Calculated values: density and volume per atom of crystals that contain carbon

For 10 crystals that contain carbon, the table gives the density and volume per atom as calculated with PBEsol in GPAW 26.7.0. Mean atomic masses are taken from the formulas, not from the calculations.

| crystal | structure | mean atomic mass (u) | density (g/cm³) | volume per atom (Å³) |
|---|---|---|---|---|
| ZrNb2Mo3C6 | P2/m | 53 | 8.170 | 10.79 |
| HfTa4NbC6 | P3m1 | 89 | 13.216 | 11.18 |
| TiTaC2 | C2/m | 63 | 10.011 | 10.48 |
| Ge3C | P3m1 | 57 | 5.581 | 17.10 |
| Ta2VC3 | C2/c | 75 | 11.991 | 10.36 |
| CrW2CN2 | Amm2 | 77 | 13.439 | 9.47 |
| ZrNbC2 | P3m1 | 52 | 6.372 | 13.56 |
| LaAl3C3 | P6_3/mmc | 37 | 4.550 | 13.34 |
| Si5Ge2C | Pmm2 | 37 | 3.436 | 17.98 |
| Na6TeC | P-6m2 | 35 | 2.312 | 24.92 |

In the table, the largest volume per atom belongs to Na6TeC (24.92 Å³) and the smallest volume per atom to CrW2CN2 (9.47 Å³). A higher density mostly goes with a smaller volume per atom. HfTa4NbC6 runs against this tendency: its density is higher than that of TiTaC2 (13.216 g/cm³ vs. 10.011 g/cm³), but its volume per atom is larger (11.18 Å³ vs. 10.48 Å³). The higher density of HfTa4NbC6 relative to TiTaC2, despite a larger volume per atom, follows from its heavier atoms: the mean atomic mass is 89 u for HfTa4NbC6 and 63 u for TiTaC2. Averaged over the 3 crystals that contain tantalum, the volume per atom is 10.67 Å³. The remaining crystals average 15.31 Å³.